# Young's modulus, elastic constant C11 and Debye temperature in a set of crystals of two elements

Here we have calculated the Young's modulus, elastic constant C11 and Debye temperature for 8 crystals of two elements, using GAM as the method and VASP as the program, and collected the results in a table.

```
crystal          Young's modulus (GPa)  C11 (GPa)  elastic Debye temperature (K)
SnO2 (I-42d)                      19.9      35.15                            170
VIr (P4/mmm)                     361.0     515.84                            431
GeO2 (I-42d)                      50.4      65.10                            314
CO2 (I-42d)                      313.7     324.53                           1083
TiP (rock salt)                  194.9     326.19                            564
GaP (rock salt)                   82.7     124.53                            328
ScP (rock salt)                  150.6     200.47                            529
HfIr (P4/mmm)                    198.9     279.12                            265
```

Reading down the column, we find that the Debye temperature is highest for CO2, at 1083 K, and lowest for SnO2, at 170 K. There is a clear trend between the Debye temperature and the elastic constant C11. On the whole, the crystals with a higher Debye temperature also show a higher elastic constant C11. Not every pair follows the trend, however. CO2 has a higher Debye temperature than VIr, with 1083 K compared with 431 K, but its elastic constant C11 of 324.53 GPa is lower than the 515.84 GPa of VIr.